We computed the band gap, mean nearest-neighbour distance and lattice parameter c of 7 crystals of space group I-42m that contain sulfur at the optB88-vdW level in CP2K 2026.2, and the table gathers the values. The mean atomic mass in the table is not a calculated quantity. It follows directly from the chemical formula.

```
crystal    band gap (eV)  mean nearest-neighbour distance (Å)    c (Å)  mean atomic mass (u)
Cu2ZnSnS4            0.0                                2.354  11.0371                    55
KAg2PS4              0.9                                2.358   8.1040                    52
RbAg2PS4             1.0                                2.368   8.3180                    58
HfZnCu2S4            1.2                                2.348  10.7392                    62
LiAg2PS4             1.3                                2.257  11.0621                    48
NaAg2PS4             1.4                                2.302   9.4960                    50
SrLi2SnS4            2.4                                2.520   8.0275                    44
```

As a rule, though not a strict one, the mean nearest-neighbour distance decreases as the lattice parameter c increases. One departure concerns Cu2ZnSnS4 and NaAg2PS4. With 11.0371 Å, Cu2ZnSnS4 has a larger lattice parameter c than NaAg2PS4 with 9.4960 Å, but its mean nearest-neighbour distance is larger: 2.354 Å compared with 2.302 Å. Replacing one element by the one below it in the same group does not shift the lattice parameter c the same way each time, as LiAg2PS4 11.0621 Å, NaAg2PS4 9.4960 Å, KAg2PS4 8.1040 Å, RbAg2PS4 8.3180 Å shows.